# Crystals that contain tungsten and their computed formation energy, volume per atom and density

The formation energy, volume per atom and density shown in the table for 10 crystals that contain tungsten are not measured but computed, using PBE as implemented in the unnamed code.

```
crystal            formation energy (eV/atom)  volume per atom (Å³)  density (g/cm³)
V2W5N7 (Amm2)                           -0.41                   9.9            13.42
WMo3N4 (Fdd2)                           -0.34                  10.1            10.85
WMo3N4 (P-6m2)                          -0.36                  10.1            10.80
TiCo2WO8 (Amm2)                         -1.67                  13.2             5.00
CrWSi2Ge2 (Amm2)                        -0.09                  13.9             8.73
HfCo2WO8 (Amm2)                         -1.70                  14.0             6.02
ZrCo2WO8 (Amm2)                         -1.70                  14.1             5.12
TiV2WO10 (Pmn2_1)                       -2.34                  16.1             3.65
InW3 (Fm-3m)                             0.60                  17.1            16.14
WAs2 (C2/m)                             -0.06                  17.3            10.68
```

A general trend links the two properties, in that a higher density usually comes with a higher formation energy. A counterexample is provided by V2W5N7, whose density of 13.42 g/cm³ is higher than the 8.73 g/cm³ of CrWSi2Ge2, while its formation energy (-0.41 eV/atom) is nevertheless lower than the -0.09 eV/atom of CrWSi2Ge2. The two ends of the table in formation energy are InW3, with 0.60 eV/atom, and TiV2WO10, with -2.34 eV/atom, the former having the highest formation energy and the latter the lowest formation energy. If we separate out the 4 crystals that contain oxygen, their mean formation energy is -1.85 eV/atom, while the others average -0.11 eV/atom.